**Band gap, shear modulus, Poisson's ratio and mean nearest-neighbour distance across a set of crystals of four elements**

Here we look at 6 crystals of four elements. For each one, the band gap, shear modulus, Poisson's ratio and mean nearest-neighbour distance were computed with vdW-DF3-opt2, using Quantum ESPRESSO, and the results are collected in the table.

| crystal | band gap (eV) | shear modulus (GPa) | Poisson's ratio | mean nearest-neighbour distance (Å) |
|---|---|---|---|---|
| BaCaLi2Sb2 (P-3m1) | 0.304 | 29.1 | 0.1838 | 2.99 |
| BaCaLi2As2 (P-3m1) | 0.569 | 33.1 | 0.1950 | 2.81 |
| Al2GaAg3S6 (P31m) | 1.265 | 29.5 | 0.3319 | 2.42 |
| Ti2NiPtGe2 (P-4m2) | 0.326 | 71.0 | 0.3022 | 2.47 |
| BaCaLi2Bi2 (P-3m1) | 0.183 | 26.2 | 0.1817 | 3.05 |
| Ca2AuBrO2 (R-3m) | 2.867 | 22.3 | 0.3406 | 2.28 |

If you look for a link between band gap and shear modulus here, you will not find a clear one. In BaCaLi2As2 33.1 GPa, BaCaLi2Sb2 29.1 GPa, BaCaLi2Bi2 26.2 GPa, a single element is replaced by the next one down its group each time, and the shear modulus goes down with each replacement. Of all the crystals listed, Ti2NiPtGe2 has the highest shear modulus and Ca2AuBrO2 the lowest shear modulus, with 71.0 GPa and 22.3 GPa.